The table below lists the surface energy and mean nearest-neighbour distance of 14 films with (001) faces, calculated with PET-OMAD-S in UPET 0.3.1.

| crystal | crystal structure | film | surface energy (J/m²) | mean nearest-neighbour distance (Å) |
|---|---|---|---|---|
| SiGeN2O(001) | P2_1 | 4.8 Å | 1.5 | 1.704 |
| Al2O3(001) | C2/m | 11.0 Å | 1.7 | 1.767 |
| MoPbO4(001) | I4_1/a | 6.2 Å | 0.2 | 1.893 |
| ScAlO3(001) | Pnma | 7.5 Å | 1.8 | 1.912 |
| WO2(001) | P4_2/mnm | 4.1 Å | 2.0 | 1.949 |
| HfO2(001) | Pbca | 10.2 Å | 1.7 | 2.020 |
| Mg2ZnO3(001) | C2/m | 11.3 Å | 1.4 | 2.039 |
| ReP3(001) | Pnma | 10.3 Å | 2.0 | 2.241 |
| Ba2PbO4(001) | I4/mmm | 6.6 Å | 0.6 | 2.351 |
| Cu2Pt(001) | P2_1/m | 12.8 Å | 1.4 | 2.547 |
| TaSi2(001) | Fddd | 6.5 Å | 2.3 | 2.557 |
| RuTe2(001) | Pa-3 | 6.5 Å | 1.0 | 2.574 |
| TiGe2(001) | Fddd | 11.0 Å | 1.6 | 2.583 |
| PdPtTe4(001) | P2_1/c | 10.0 Å | 0.3 | 2.686 |

The largest mean nearest-neighbour distance in the table belongs to PdPtTe4(001) (2.686 Å), the smallest to SiGeN2O(001) (1.704 Å). Here the mean nearest-neighbour distance varies without clear regard to the surface energy.